# Calculated density and mean nearest-neighbour distance for crystals that contain tin

Listed here are 6 crystals that contain tin and their density and mean nearest-neighbour distance, each value calculated by VASP 6.6.1 with HSE06.

| crystal | structure | density (g/cm³) | mean nearest-neighbour distance (Å) |
|---|---|---|---|
| GeSn3Te4 | R3m | 6.15 | 2.9377 |
| Na2HgSnTe2S2 | Fmm2 | 4.38 | 2.6111 |
| Ga2CdSnAs4 | I-42m | 5.45 | 2.5198 |
| CdCu2SnS4 | I-4 | 4.69 | 2.3736 |
| MgSnO3 | cubic perovskite | 5.05 | 2.1522 |
| Sr2SnO4 | I4/mmm | 5.72 | 2.1445 |

Sorting by density gives no clear trend in mean nearest-neighbour distance. The largest mean nearest-neighbour distance belongs to GeSn3Te4 (2.9377 Å), the smallest mean nearest-neighbour distance to Sr2SnO4 (2.1445 Å).